### Outward shift of the neighbours and maximum shift of a host atom across niobium vacancies

Values for outward shift of the neighbours and maximum shift of a host atom of 10 niobium vacancies come from MACE-MPA-0 calculations run in MACE.

```
crystal,crystal structure,defect,mean outward shift of neighbours (Å),max. shift of a host atom (Å)
NbMo,Cmmm,"Nb vacancy, cell of 31 atoms",-0.03,0.065
NbN,I4_1md,"Nb vacancy, cell of 35 atoms",0.07,0.080
TaNb3C4,P-6m2,"Nb vacancy (site 1 of 2), cell of 31 atoms",0.08,0.140
TaNbN2,Imm2,"Nb vacancy, cell of 35 atoms",0.06,0.078
ZrNb2,cubic Laves,"Nb vacancy, cell of 23 atoms",-0.26,0.306
Nb2O5,–,"Nb vacancy (5-fold site), sheet, cell of 27 atoms",0.48,2.026
NbVO5,Cc,"Nb vacancy, cell of 27 atoms",0.20,0.996
Nb2CN,R-3m,"Nb vacancy, cell of 27 atoms",0.08,0.137
HfTaNbC3,P3m1,"Nb vacancy, cell of 23 atoms",0.06,0.064
BaSrNb2O6,Fm-3m,"Nb vacancy, cell of 29 atoms",0.15,0.488
```

The Nb vacancy in Nb2O5 tops the table in outward shift of the neighbours with 0.48 Å, while the Nb vacancy in ZrNb2 sits at the bottom with -0.26 Å. Where the outward shift of the neighbours is larger, the maximum shift of a host atom is mostly larger as well. The Nb vacancy in NbN and the Nb vacancy in ZrNb2 go against this: the Nb vacancy in NbN has the larger outward shift of the neighbours (0.07 Å vs -0.26 Å), yet its maximum shift of a host atom is smaller (0.080 Å vs 0.306 Å).